We calculated the elastic constant C44, elastic constant C13 and bulk modulus of 9 crystals that contain copper with MACE-MPA-0, using MACE. The results are listed below.

<table>
<tr><th>crystal</th><th>C44 (GPa)</th><th>C13 (GPa)</th><th>bulk modulus (GPa)</th></tr>
<tr><td>Ti3Ta2CuPt4 (P4mm)</td><td>100.18</td><td>150</td><td>195.77</td></tr>
<tr><td>Ti4FeCuIr2 (R-3m)</td><td>44.95</td><td>120</td><td>177.22</td></tr>
<tr><td>Al2CuRu (P4mm)</td><td>86.44</td><td>103</td><td>152.17</td></tr>
<tr><td>Fe3Cu3Sb2 (P-4m2)</td><td>48.64</td><td>84</td><td>112.98</td></tr>
<tr><td>Mn3Cu5Ag2 (P4/mmm)</td><td>74.87</td><td>108</td><td>103.81</td></tr>
<tr><td>CoCu2Ag (P6/mmm)</td><td>26.19</td><td>45</td><td>88.07</td></tr>
<tr><td>MnCuP (P-62m)</td><td>42.88</td><td>39</td><td>63.67</td></tr>
<tr><td>CuSnP2 (I-42d)</td><td>29.52</td><td>52</td><td>62.23</td></tr>
<tr><td>CuGeSe3 (R3c)</td><td>6.32</td><td>46</td><td>58.84</td></tr>
</table>

The bulk modulus is highest for Ti3Ta2CuPt4, at 195.77 GPa, and lowest for CuGeSe3, at 58.84 GPa. Crystals with a higher elastic constant C44 mostly have a higher bulk modulus as well. The tendency does not hold for Mn3Cu5Ag2 and Ti4FeCuIr2. Although Mn3Cu5Ag2 has a higher elastic constant C44 (74.87 GPa against 44.95 GPa), its bulk modulus of 103.81 GPa is lower than the 177.22 GPa of Ti4FeCuIr2.